Outward shift of the neighbours, maximum shift of a host atom and density of states near the Fermi level of point defects in crystals that contain carbon

Below are outward shift of the neighbours, maximum shift of a host atom and density of states near the Fermi level for 11 point defects in crystals that contain carbon. The values come from PBEsol calculations run in VASP.

| crystal | crystal structure | defect | mean outward shift of neighbours (Å) | max. shift of a host atom (Å) | DOS within 0.4 eV of the Fermi level (states/eV per atom) |
|---|---|---|---|---|---|
| Si4Ge3C | R3m | Si vacancy (site 3 of 4), cell of 31 atoms | 0.2 | 0.564 | 0.20 |
| YNi2B2C | I4/mmm | C vacancy, cell of 29 atoms | 0.1 | 0.103 | 0.41 |
| HfTiCO | R3m | Hf vacancy, cell of 27 atoms | 0.1 | 0.146 | 0.32 |
| TaNbC2 | P-6m2 | Ta vacancy, cell of 31 atoms | 0.1 | 0.108 | 0.35 |
| Nb2CN | P-3m1 | C vacancy, +2% biaxial strain in the (0001) plane, cell of 35 atoms | 0.0 | 0.101 | 0.45 |
| TiTa3C4 | P4/mmm | Ta vacancy (site 2 of 2), cell of 31 atoms | 0.0 | 0.070 | 0.28 |
| Ta2NbC3 | P-3m1 | C vacancy (next to 6 Ta), cell of 23 atoms | 0.0 | 0.037 | 0.36 |
| Ta6CN2 | P312 | N vacancy (site 1 of 2), cell of 26 atoms | 0.0 | 0.028 | 0.44 |
| TaNbCN | P3m1 | N vacancy (next to 6 Nb), cell of 31 atoms | 0.0 | 0.037 | 0.34 |
| NbSi3C4 | P3m1 | Si-on-Nb antisite, cell of 32 atoms | -0.2 | 0.198 | 0.20 |
| MoSi2C3 | P3m1 | C-on-Mo antisite (site 1 of 2), cell of 48 atoms | -0.4 | 0.566 | 0.25 |

Split the table into the 3 crystals that contain silicon and the rest. The mean density of states near the Fermi level is 0.22 states/eV per atom in the first group and 0.37 states/eV per atom in the second. As a rule, where the maximum shift of a host atom is larger, the density of states near the Fermi level is lower. The tendency does not always hold. For the C vacancy in YNi2B2C, the maximum shift of a host atom is larger than for the N vacancy in TaNbCN (0.103 Å against 0.037 Å), and still its density of states near the Fermi level is higher (0.41 states/eV per atom against 0.34 states/eV per atom).